The table below lists 6 sheets that contain selenium with their ionisation energy and minimum direct gap, all calculated with PBEsol+D3(BJ) in SIESTA 5.4.2. These runs start from structures that had already been relaxed with PBE+D3(BJ).

| crystal | form | ionisation energy (eV) | minimum direct gap (eV) |
|---|---|---|---|
| GaSe | 2 layers | 5.454 | 1.6 |
| InSe | 2 layers | 5.584 | 1.1 |
| SnSeS | 2 layers | 6.167 | 1.0 |
| Sb2Se3 | single layer | 5.214 | 0.9 |
| BiSb3Te4Se2 | 2 layers | 4.922 | 0.5 |
| BiSbTe2Se | 3 layers | 4.998 | 0.5 |

There is a tendency for the minimum direct gap to be larger where the ionisation energy is higher. SnSeS has a higher ionisation energy than GaSe (6.167 eV vs. 5.454 eV), yet the minimum direct gap of SnSeS is smaller: 1.0 eV vs. 1.6 eV. The 3 crystals that contain antimony have a mean minimum direct gap of 0.6 eV, against 1.2 eV for the rest.